Crystals of four elements, with elastic constant C11, Debye temperature and minimum optical phonon frequency

Listed: elastic constant C11, Debye temperature and minimum optical phonon frequency of 10 crystals of four elements, computed with PBEsol in the unnamed code.

| crystal | structure | C11 (GPa) | elastic Debye temperature (K) | min. optical phonon at Γ (cm⁻¹) |
|---|---|---|---|---|
| CdAu2SnTe4 | I-42m | 61 | 146 | 18.0 |
| In2Cu2SnSb | P-4m2 | 94 | 176 | 60.5 |
| Mg2HfGeSe6 | R3 | 95 | 226 | 49.9 |
| In3SbAsP | P3m1 | 89 | 229 | 32.8 |
| AlCuIrRu | P3m1 | 393 | 424 | 94.7 |
| Ba3HfSn2O9 | P-3m1 | 287 | 490 | 93.5 |
| SrCaHf2O6 | Fm-3m | 372 | 519 | −211.6 |
| HfTaNb2N4 | P4mm | 515 | 525 | 66.0 |
| Al3B2AsP4 | R3m | 167 | 568 | 58.2 |
| Zr3HfCN3 | Pm-3m | 581 | 638 | 168.2 |

Where the minimum optical phonon frequency is higher, the elastic constant C11 is usually higher as well. Against this trend, the elastic constant C11 of In2Cu2SnSb (94 GPa) is lower than that of SrCaHf2O6 (372 GPa), even though the minimum optical phonon frequency of In2Cu2SnSb (60.5 cm⁻¹) is higher than that of SrCaHf2O6 (−211.6 cm⁻¹). Negative frequencies in the table denote imaginary modes. They indicate that the structure is not stable in this form.